## Table of crystals that contain palladium with elastic constant C13, elastic constant C12 and Poisson's ratio

The table lists elastic constant C13, elastic constant C12 and Poisson's ratio for 14 crystals that contain palladium. We compute all values with EAM in LAMMPS 22 Jul 2025.

```
crystal            C13 (GPa)  C12 (GPa)  Poisson's ratio
CoPdPt (P3m1)            171      198.7            0.366
FeNi2Pd (I4/mmm)         133      132.6            0.352
Co7Pd6Pt (P4/mmm)        173      120.0            0.352
FeNi3Pd2 (P4mm)          141       91.5            0.350
Ni2PdPt (P4mm)           169      131.9            0.362
Co2AgPd (P-6m2)          109      145.9            0.358
Fe3Pd2 (I4/mmm)          165      153.7            0.373
Ni2PdPt (R-3m)           122      143.8            0.357
AlPd7 (I4/mmm)           151      151.4            0.378
Fe2Co3Pd3 (P4mm)         169      141.1            0.365
Ni5Pd (P-3m1)             82      133.7            0.318
FePd4 (R-3m)             133      154.3            0.370
CoNi2Pd (P-6m2)           94      135.7            0.343
CoNi4Pd5 (P-6m2)         102      141.7            0.363
```

We see a general tendency for a higher Poisson's ratio to go with a higher elastic constant C12. Not every pair follows the pattern. For Co7Pd6Pt and Ni5Pd, the Poisson's ratios are 0.352 and 0.318, so Co7Pd6Pt has the higher Poisson's ratio, yet the elastic constants C12 are 120.0 GPa and 133.7 GPa, and the elastic constant C12 of Co7Pd6Pt is the lower one. CoPdPt and Fe2Co3Pd3 have nearly the same Poisson's ratio (0.366 and 0.365), but their elastic constant C12 differs clearly: 198.7 GPa against 141.1 GPa.